The table below collects the density of states near the Fermi level, volume per atom and formation energy for 12 crystals that contain titanium, computed with LDA in VASP. Keep in mind that the mean atomic mass is not an output of the calculations, because the formula fixes it.

```
crystal	mean atomic mass (u)	DOS within 0.2 eV of the Fermi level (states/eV per atom)	volume per atom (Å³)	formation energy (eV/atom)
Zr3Ti3Hg2 (R32)	102.31	0.72	18.47	-0.24
TiTaIr2 (P4/mmm)	153.31	0.67	14.88	-0.74
MgTiPt2 (P4/mmm)	115.58	0.64	14.88	-0.93
Ti3NbSi4 (Pmmm)	43.61	0.57	14.18	-0.57
ZrTiNi2 (Heusler)	64.12	1.29	14.12	-0.35
TiCu (Pmma)	55.71	1.10	13.20	-0.09
SrTiNbPbO6 (I-4)	53.16	0.22	12.18	-3.01
BaLaTi2O6 (Fm-3m)	46.80	0.24	11.99	-3.61
TiVPb2O6 (P4/mmm)	60.92	0.29	11.44	-2.46
TiV2N (P4/nmm)	40.94	0.75	11.10	-1.11
TiTaNbC3 (P3m1)	59.63	0.32	10.49	-0.77
HfTiN2 (R-3m)	63.59	0.38	10.17	-2.18
```

If we look down the formation energy column, TiCu has the highest formation energy, -0.09 eV/atom, while BaLaTi2O6 has the lowest formation energy, -3.61 eV/atom. There's a trend here: go to a higher formation energy and the density of states near the Fermi level tends to be higher too. Not every pair fits. With -0.57 eV/atom, Ti3NbSi4 has a higher formation energy than TiV2N (-1.11 eV/atom), and still its density of states near the Fermi level of 0.57 states/eV per atom is lower than that of TiV2N, 0.75 states/eV per atom. These are calculations, so they do not show whether every crystal here can be made. A few exist only on paper.